**Minimum direct gaps in crystals of four elements, calculated values**

Below are 14 crystals of four elements. The columns give their minimum direct gaps. These values come from PBE+SOC calculations in VASP 6.6.1. A separate relaxation with PBEsol gave the crystal structures. Unlike the other values, the mean atomic mass is not computed. It comes from the formula alone.

| crystal | mean atomic mass (u) | minimum direct gap (eV) |
|---|---|---|
| BaPb3Se2S2 (R-3m) | 122.6 | 0.526 |
| CaPb3Se2S2 (R-3m) | 110.5 | 0.378 |
| CdHgPBr (Pmm2) | 106.0 | 1.106 |
| Sn2PbSe2S (P-3m1) | 105.8 | 0.282 |
| Cd2Sn2SeS3 (Cm) | 79.7 | 0.590 |
| Be4HgSe4S (Imm2) | 58.5 | 1.682 |
| Mg2Sn2SeS3 (Cm) | 57.6 | 1.042 |
| Be4CdSe4S (Imm2) | 49.6 | 2.335 |
| YScInN3 (P3m1) | 48.5 | 2.023 |
| Sr2ZrSnO6 (I4/m) | 48.1 | 4.230 |
| YScGaN3 (P3m1) | 40.9 | 1.775 |
| MgBe4Se4S (Imm2) | 40.8 | 2.475 |
| YScAlN3 (P3m1) | 33.8 | 1.474 |
| ScAl2Ga3N6 (P3m1) | 32.7 | 2.670 |

The mean atomic mass mostly falls as the minimum direct gap grows. A few crystals may break this pattern. An exception: Be4CdSe4S has a minimum direct gap of 2.335 eV, above the 1.474 eV of YScAlN3. Its mean atomic mass, 49.6 u, is higher than the 33.8 u of YScAlN3. Compare also BaPb3Se2S2 with Sn2PbSe2S. The minimum direct gap is larger for BaPb3Se2S2, at 0.526 eV against 0.282 eV. The mean atomic mass does not follow. For BaPb3Se2S2 it is 122.6 u, and for Sn2PbSe2S it is 105.8 u, so it is higher for BaPb3Se2S2.